The table below lists the electron affinity and minimum direct gap of 6 sheets that contain sulfur, all calculated with optB88-vdW in Quantum ESPRESSO 7.5. One detail to keep in mind is that the crystal structures were relaxed with PBE+D3(BJ) before these calculations were made.

```
crystal                             form  electron affinity (eV)  minimum direct gap (eV)
HfS2                            2 layers                   5.388                    2.032
WS2                   parallel, S over S                   4.133                    1.909
MoS2                        single layer                   4.407                    1.782
WMoSe2S2                    single layer                   4.004                    1.722
SnS2      turned 180°, S over a deeper S                   5.557                    1.587
Sb2S3                           3 layers                   5.340                    0.429
```

- Comparing electron affinity and minimum direct gap in this table, no clear relation between the two appears.
- Look at HfS2 next to Sb2S3. Both have about the same electron affinity (5.388 eV against 5.340 eV), but the minimum direct gap is 2.032 eV for HfS2 and 0.429 eV for Sb2S3.
- The largest electron affinity belongs to SnS2, at 5.557 eV. At the other end sits WMoSe2S2, whose electron affinity of 4.004 eV is the smallest in the table.